**Minimum optical phonon frequency, mean nearest-neighbour distance and maximum zone-centre phonon frequency without LO shift of crystals of three elements**

Here the minimum optical phonon frequency, mean nearest-neighbour distance and maximum zone-centre phonon frequency without LO shift of 9 crystals of three elements are shown. Each value was calculated in SevenNet 0.13.0, with SevenNet-l3i5 as the method.

```
crystal                    min. optical phonon at Γ (cm⁻¹)  mean nearest-neighbour distance (Å)  max. phonon at Γ, no LO shift (cm⁻¹)
GeSb2Se4 (I-4m2)                                      -111                               2.8349                                 143.8
GeSnPb2 (P3m1)                                          16                               2.8084                                 207.1
LaTiGe2 (Cmcm)                                          43                               2.7599                                 225.5
FeRu2Si (Heusler)                                      150                               2.5613                                 221.9
Zr6P5C (C2/m)                                           80                               2.4757                                 513.7
CoWSi (half-Heusler)                                   223                               2.4061                                 389.8
Ca2ZrO4 (I4/mmm)                                      -139                               2.1106                                 631.9
MgGeN2 (R-3m)                                          161                               2.1049                                 653.1
AlInO3 (cubic perovskite)                             -181                               2.0122                                 812.9
```

When the crystals are compared in pairs, the one with the larger mean nearest-neighbour distance usually has the lower maximum zone-centre phonon frequency without LO shift. The trend does not hold everywhere. Compared with FeRu2Si, LaTiGe2 has a larger mean nearest-neighbour distance (2.7599 Å against 2.5613 Å), but its maximum zone-centre phonon frequency without LO shift is higher (225.5 cm⁻¹ against 221.9 cm⁻¹). The smallest mean nearest-neighbour distance in this set, 2.0122 Å, belongs to AlInO3, and the largest mean nearest-neighbour distance, 2.8349 Å, belongs to GeSb2Se4. Imaginary phonon frequencies are reported in the table as negative values. It follows from such a value that the structure is unstable in its present form.